# The mean nearest-neighbour distance and density of states near the Fermi level of crystals that contain bismuth

The table lists the mean nearest-neighbour distance and density of states near the Fermi level of 9 crystals that contain bismuth. All values were calculated with PBE in GPAW 26.7.0.

| crystal | structure | mean nearest-neighbour distance (Å) | DOS within 0.2 eV of the Fermi level (states/eV per atom) |
|---|---|---|---|
| Ga4BiSb3 | P-43m | 2.7072 | 0.02 |
| GaGeBiSe4 | I-4m2 | 2.7419 | 0.29 |
| Li2CuBi | Heusler | 2.8277 | 0.35 |
| Sr2Zr2Bi3Cl3 | Amm2 | 2.8638 | 0.30 |
| LuPtBi | half-Heusler | 2.8909 | 0.08 |
| Li5Bi | R32 | 2.9523 | 0.40 |
| PdBi2 | I4/mmm | 2.9976 | 0.44 |
| LuYAu2Bi4 | P4mm | 3.1359 | 0.43 |
| Sn5Bi3 | R3m | 3.1553 | 0.51 |

Sn5Bi3 has the highest density of states near the Fermi level here, 0.51 states/eV per atom. Ga4BiSb3 has the lowest, 0.02 states/eV per atom. Crystals with a higher density of states near the Fermi level mostly have a larger mean nearest-neighbour distance as well. This is a tendency, not a strict rule. One exception is Li2CuBi against LuPtBi. Li2CuBi has the higher density of states near the Fermi level (0.35 states/eV per atom against 0.08 states/eV per atom). Yet its mean nearest-neighbour distance is smaller: 2.8277 Å against 2.8909 Å. The calculations treat all these crystals alike. They do not reveal whether each can be made. Some exist only on paper.